### Elastic constant C12, elastic constant C13 and elastic constant C44 across crystals of three elements

For 15 crystals of three elements, the elastic constant C12, elastic constant C13 and elastic constant C44 were calculated with SevenNet-l3i5, using SevenNet 0.13.0. The results are collected in the table that follows.

| crystal | structure | C12 (GPa) | C13 (GPa) | C44 (GPa) |
|---|---|---|---|---|
| Fe6CoPt | P4/mmm | 181.5 | 217 | 96.2 |
| Hf2VRe3 | P6_3/mmc | 224.7 | 214 | 3.0 |
| FePt3Si4 | R3 | 197.8 | 201 | 18.4 |
| Co3PtSi4 | R3 | 189.8 | 189 | 41.3 |
| FeRhSi | P-62m | 158.9 | 144 | 64.8 |
| Hf2CN | P4/mmm | 186.9 | 135 | 136.3 |
| FePd6Pt | P4/mmm | 130.1 | 116 | 82.5 |
| MgRuN2 | R3m | 153.7 | 101 | 14.5 |
| YPO4 | I4_1/amd | 31.1 | 93 | 66.2 |
| MgGa6Co6 | P6/mmm | 119.3 | 88 | 42.5 |
| MgBi2O6 | P4_2/mnm | 97.7 | 82 | 50.1 |
| ZnPbSe2 | R-3m | 59.2 | 46 | 16.1 |
| MgZnSe2 | R-3m | 65.0 | 43 | 9.4 |
| LiZn2Tl | I4/mmm | 37.6 | 35 | 0.2 |
| NaAlS2 | P3m1 | 29.5 | 17 | 7.7 |

- Of all the entries, Fe6CoPt shows the highest elastic constant C13 and NaAlS2 the lowest: 217 GPa against 17 GPa.
- A higher elastic constant C13 usually goes along with a higher elastic constant C12, although the pattern is not strict.
- The tendency does not hold everywhere. For YPO4, the elastic constant C13 is 93 GPa, above the 43 GPa of MgZnSe2, but the elastic constant C12 of YPO4, 31.1 GPa, is lower than that of MgZnSe2, 65.0 GPa.
- A further departure from the trend concerns Fe6CoPt and FePt3Si4. Although the elastic constant C13 of Fe6CoPt is higher, at 217 GPa compared with 201 GPa, its elastic constant C12 is lower, with 181.5 GPa against 197.8 GPa for FePt3Si4.
- Separating out the 3 crystals that contain zinc gives an average elastic constant C13 of 41 GPa for this group and 133 GPa for all others.